## Crystals that contain indium: Young's modulus, bulk modulus and mean nearest-neighbour distance

This table gives calculated Young's modulus, bulk modulus and mean nearest-neighbour distance of 8 crystals that contain indium. The calculations were done with PBE+D3(BJ) in VASP 6.6.1.

```
crystal       structure  Young's modulus (GPa)  bulk modulus (GPa)  mean nearest-neighbour distance (Å)
InN           rock salt                    258              170.75                               2.3349
LiInO2           P4/nmm                    118              111.35                               1.9853
InAs        zinc blende                     64               53.78                               2.6474
In4SeS3              P1                     50               35.49                               2.5789
In2Se2S           P-3m1                     39               33.53                               2.6862
InSe               C2/m                     47               33.29                               2.6886
LaInTe3            P3m1                     29               31.36                               2.9410
GaIn3TeSe3           Pm                     39               26.76                               2.6174
```

The mean nearest-neighbour distance ranges from 1.9853 Å for LiInO2 to 2.9410 Å for LaInTe3. Mean nearest-neighbour distance and Young's modulus mostly change in opposite directions, with larger mean nearest-neighbour distances going along with lower Young's moduli. Compare InSe and GaIn3TeSe3. With 2.6886 Å, the mean nearest-neighbour distance of InSe is larger than the 2.6174 Å of GaIn3TeSe3, yet its Young's modulus, 47 GPa, is higher than 39 GPa.